Results for crystals that contain boron: net spin moment per atom, volume per atom and formation energy

We calculated the net spin moment per atom, volume per atom and formation energy of 10 crystals that contain boron with PBE, using VASP, and collect the values below. Unlike the other columns, the mean atomic mass comes from the formula and not from the calculations.

| crystal | net moment per atom (μB) | volume per atom (Å³) | mean atomic mass (u) | formation energy (eV/atom) |
|---|---|---|---|---|
| YNi4B (P6/mmm) | 0.000 | 12.4 | 55.75 | -0.492 |
| Co3Cu6Pt3B5 (P-62m) | 0.000 | 10.7 | 70.43 | 0.041 |
| LaCo2B (P6_222) | 0.000 | 14.2 | 66.90 | -0.195 |
| Cr2Mo4B (Fd-3m) | 0.000 | 13.5 | 71.23 | 0.048 |
| V9Mn3B8 (P2/m) | 0.000 | 9.5 | 35.49 | -0.702 |
| Y3MnB7 (Cmcm) | 0.014 | 11.4 | 36.12 | -0.615 |
| Mn3Ir20B6 (Fm-3m) | 0.309 | 12.9 | 140.49 | -0.085 |
| La3Mn8B6 (Fmmm) | 0.818 | 12.9 | 54.18 | -0.215 |
| MnFe4SiB2 (I4/mcm) | 1.054 | 9.8 | 41.00 | -0.368 |
| MnFe4B2P (I4/mcm) | 1.062 | 9.6 | 41.36 | -0.410 |

- The formation energy and the mean atomic mass tend to move together. Where the formation energy is higher, the mean atomic mass is mostly higher too.
- MnFe4SiB2 and YNi4B go against this tendency. MnFe4SiB2 has the higher formation energy (-0.368 eV/atom against -0.492 eV/atom), yet its mean atomic mass, 41.00 u, is lower than that of YNi4B, 55.75 u.
- The formation energy is highest for Cr2Mo4B at 0.048 eV/atom and lowest for V9Mn3B8 at -0.702 eV/atom.
- The mean formation energy is -0.399 eV/atom for the 6 crystals that contain manganese and -0.149 eV/atom for the remaining ones.